# Films with (11-20) faces: electron affinity, ionisation energy and band gap

All values in this table were calculated with LDA, using CP2K. It covers the electron affinity, ionisation energy and band gap of 10 films with (11-20) faces. Before these calculations, all structures were relaxed with PBEsol.

| crystal | crystal structure | film | electron affinity (eV) | ionisation energy (eV) | band gap (eV) |
|---|---|---|---|---|---|
| In5SbAs4(11-20) | R3m | 6.6 Å | 4.641 | 5.0 | 0.32 |
| In2AsN(11-20) | R3m | 7.7 Å | 4.635 | 5.0 | 0.32 |
| GeSn2Te2Se(11-20) | P3m1 | 6.4 Å | 4.415 | 4.8 | 0.34 |
| Si2GeC(11-20) | P3m1 | 3.4 Å | 4.377 | 5.0 | 0.60 |
| AlGa2N3(11-20) | P3m1 | 7.9 Å | 4.209 | 5.9 | 1.71 |
| GaIn2As2P(11-20) | P3m1 | 8.3 Å | 4.105 | 5.1 | 1.03 |
| MgZnO2(11-20) | P3m1 | 9.8 Å | 4.055 | 6.0 | 1.97 |
| Zn2SeS(11-20) | R3m | 7.8 Å | 3.772 | 5.9 | 2.12 |
| ScAlN2(11-20) | R-3m | 4.5 Å | 3.735 | 3.9 | 0.00 |
| Zn5Te3S2(11-20) | R3m | 8.2 Å | 3.695 | 5.5 | 1.81 |

Zn2SeS(11-20) came out with the largest band gap, 2.12 eV. At the other end, ScAlN2(11-20) gave 0.00 eV. Crystals with a higher ionisation energy generally had a larger band gap as well. Against the tendency, In5SbAs4(11-20) shows a higher ionisation energy than GeSn2Te2Se(11-20) (5.0 eV vs. 4.8 eV), while its band gap is smaller (0.32 eV vs. 0.34 eV). The 3 crystals that contain zinc had a mean band gap of 1.97 eV, the others one of 0.62 eV.